Computed values: mean nearest-neighbour distance, density and formation energy of crystals of space group P-6

This table holds calculated mean nearest-neighbour distance, density and formation energy for 8 crystals of space group P-6. The method was revPBE, run in SIESTA 5.4.2. The mean atomic mass is not a calculated result. It follows from the formula.

```
crystal    mean nearest-neighbour distance (Å)  density (g/cm³)  formation energy (eV/atom)  mean atomic mass (u)
Ta2NbP3                                  2.448             8.29                     -0.3988                  91.3
Ta2NbN3                                  2.096            11.75                     -1.2317                  82.8
Ta2NbC3                                  2.173            10.97                     -0.1610                  81.8
TaRuC2                                   2.111            11.04                      0.3561                  76.5
TaNbC2                                   2.170             9.94                     -0.1560                  74.5
TaCrC2                                   2.032             9.90                      0.0869                  64.2
Ta3V2CrC6                                2.049             9.57                     -0.0365                  64.1
TaVC2                                    2.083             9.49                     -0.0631                  64.0
```

For Ta2NbP3, the mean nearest-neighbour distance is 2.448 Å. No other crystal here reaches that. At the other end stands TaCrC2, with 2.032 Å. In most pairs of crystals, the one with the larger mean nearest-neighbour distance also has the higher mean atomic mass. TaNbC2 is an exception. Its mean nearest-neighbour distance is larger than that of Ta2NbN3, 2.170 Å against 2.096 Å. Yet its mean atomic mass is lower, 74.5 u against 82.8 u. The mean nearest-neighbour distance is almost equal for Ta2NbN3 (2.096 Å) and TaVC2 (2.083 Å). The mean atomic mass is not: 82.8 u for Ta2NbN3, 64.0 u for TaVC2.

Calculated with revPBE, volumes usually exceed measured ones slightly. Densities fall slightly below measurement.